### Point defects in crystals that contain tantalum: calculated maximum shift of a host atom and outward shift of the neighbours

Below are the maximum shift of a host atom and outward shift of the neighbours for 14 point defects in crystals that contain tantalum. All values come from PET-OMAD-S calculations that I ran in UPET.

```
crystal    crystal structure                                                                                defect  max. shift of a host atom (Å)  mean outward shift of neighbours (Å)
TaNbC2                   P-6                                            Ta vacancy (site 1 of 3), cell of 35 atoms                           0.65                                  0.27
TaNbCN                P6_3mc                Nb vacancy, −0.8% biaxial strain in the (0001) plane, cell of 31 atoms                           0.19                                  0.01
Ta2VN3                    P3                                            Ta vacancy (site 4 of 4), cell of 35 atoms                           0.17                                  0.05
TaW2Mo2N5              P-6m2                                                          Mo vacancy, cell of 39 atoms                           0.15                                  0.02
Ta4NbN5                P-6m2                                            Ta vacancy (site 1 of 2), cell of 39 atoms                           0.13                                  0.08
TaNb3VN5                P3m1                                            Nb vacancy (site 3 of 3), cell of 39 atoms                           0.13                                  0.08
TaWMoN3                 P3m1                                                           W vacancy, cell of 23 atoms                           0.12                                  0.06
Hf2Ta3C5                R-3m                                                          Hf vacancy, cell of 29 atoms                           0.08                                  0.07
TaNb3N4                 Imm2                                            Nb vacancy (site 1 of 2), cell of 31 atoms                           0.07                                  0.04
TaWMo2N4                P3m1                                                    Mo-on-W antisite, cell of 32 atoms                           0.07                                  0.01
Ta3WMo3                  R3m                                            Ta vacancy (site 3 of 3), cell of 27 atoms                           0.06                                 −0.02
TaNbAl6                 Cmmm  Al vacancy (site 1 of 3), −0.75% biaxial strain in the (010) plane, cell of 31 atoms                           0.05                                 −0.03
TaWC                    P3m1                                                          Ta vacancy, cell of 26 atoms                           0.05                                  0.00
Ti2TaNbB8               Pmmm                                             B vacancy (site 1 of 2), cell of 23 atoms                           0.04                                  0.01
```

I find the largest maximum shift of a host atom for the Ta vacancy in TaNbC2, 0.65 Å, and the smallest maximum shift of a host atom for the B vacancy in Ti2TaNbB8, 0.04 Å. Sorting the table by outward shift of the neighbours puts most crystals in a similar order by maximum shift of a host atom, so a larger outward shift of the neighbours usually means a larger maximum shift of a host atom. An example against the trend: the Hf vacancy in Hf2Ta3C5 has a larger outward shift of the neighbours than the Nb vacancy in TaNbCN, 0.07 Å compared with 0.01 Å, and still a smaller maximum shift of a host atom, 0.08 Å compared with 0.19 Å. The W vacancy in TaWMoN3 and the Mo vacancy in TaW2Mo2N5 are a second exception: the W vacancy in TaWMoN3 has the larger outward shift of the neighbours (0.06 Å against 0.02 Å), yet its maximum shift of a host atom of 0.12 Å is smaller than the 0.15 Å of the Mo vacancy in TaW2Mo2N5.